For 11 crystals of space group Amm2, the mean nearest-neighbour distance and density were calculated with PET-OMat-S, using UPET. The results are gathered in the table below. The mean atomic mass in the table is not a result of the calculations. It follows directly from the formula.

```json
[
  {"crystal": "YbScSb4", "mean nearest-neighbour distance (Å)": 3.1165, "mean atomic mass (u)": 118, "density (g/cm³)": 7.61},
  {"crystal": "AgAu2Pt3", "mean nearest-neighbour distance (Å)": 2.8204, "mean atomic mass (u)": 181, "density (g/cm³)": 18.11},
  {"crystal": "NbW", "mean nearest-neighbour distance (Å)": 2.7699, "mean atomic mass (u)": 138, "density (g/cm³)": 13.42},
  {"crystal": "MgZn3Te4", "mean nearest-neighbour distance (Å)": 2.6945, "mean atomic mass (u)": 91, "density (g/cm³)": 4.92},
  {"crystal": "NbWSi3Ge", "mean nearest-neighbour distance (Å)": 2.6744, "mean atomic mass (u)": 72, "density (g/cm³)": 8.20},
  {"crystal": "Co5IrWMo", "mean nearest-neighbour distance (Å)": 2.5227, "mean atomic mass (u)": 96, "density (g/cm³)": 13.10},
  {"crystal": "Ta2Au2P3Cl3", "mean nearest-neighbour distance (Å)": 2.4804, "mean atomic mass (u)": 96, "density (g/cm³)": 8.02},
  {"crystal": "ZnIn2SnP4", "mean nearest-neighbour distance (Å)": 2.4797, "mean atomic mass (u)": 67, "density (g/cm³)": 4.49},
  {"crystal": "BaSrZr2O6", "mean nearest-neighbour distance (Å)": 2.2417, "mean atomic mass (u)": 50, "density (g/cm³)": 5.62},
  {"crystal": "Ti2S3O", "mean nearest-neighbour distance (Å)": 2.1764, "mean atomic mass (u)": 35, "density (g/cm³)": 3.38},
  {"crystal": "SrCaTi2O6", "mean nearest-neighbour distance (Å)": 2.0148, "mean atomic mass (u)": 32, "density (g/cm³)": 4.35}
]
```

There is a tendency in the table for the mean atomic mass to be higher where the mean nearest-neighbour distance is larger. An exception is NbWSi3Ge. Its mean nearest-neighbour distance (2.6744 Å) is larger than that of Ta2Au2P3Cl3 (2.4804 Å), while its mean atomic mass (72 u) is lower than that of Ta2Au2P3Cl3 (96 u).